Table of crystals of space group Pnma that contain platinum with their computed lattice parameter c, lattice parameter b and formation energy

Let's start with the table. It holds the lattice parameter c, lattice parameter b and formation energy of 8 crystals of space group Pnma that contain platinum, all computed with PBEsol in the unnamed code.

| crystal | c (Å) | b (Å) | formation energy (eV/atom) |
|---|---|---|---|
| CaGaPt | 7.553 | 4.390 | -0.91 |
| PtWSi | 7.253 | 3.974 | -0.34 |
| ZrPtSi | 7.536 | 3.888 | -1.24 |
| HfPtSi | 7.502 | 3.869 | -1.17 |
| TiPtSi | 7.327 | 3.778 | -1.08 |
| PtGe | 6.084 | 3.707 | -0.51 |
| Pt2Si | 7.382 | 3.654 | -0.66 |
| PtSi | 5.913 | 3.607 | -0.73 |

If you sort by lattice parameter c, the lattice parameter b tends to climb along with it. It is a tendency, not a strict rule. One pair that breaks the pattern is HfPtSi and PtWSi. The lattice parameter c of HfPtSi is 7.502 Å and that of PtWSi is 7.253 Å, yet the lattice parameter b of HfPtSi, 3.869 Å, is smaller than the 3.974 Å of PtWSi. If you scan the lattice parameter b column, the top value belongs to CaGaPt with 4.390 Å and the bottom value to PtSi with 3.607 Å.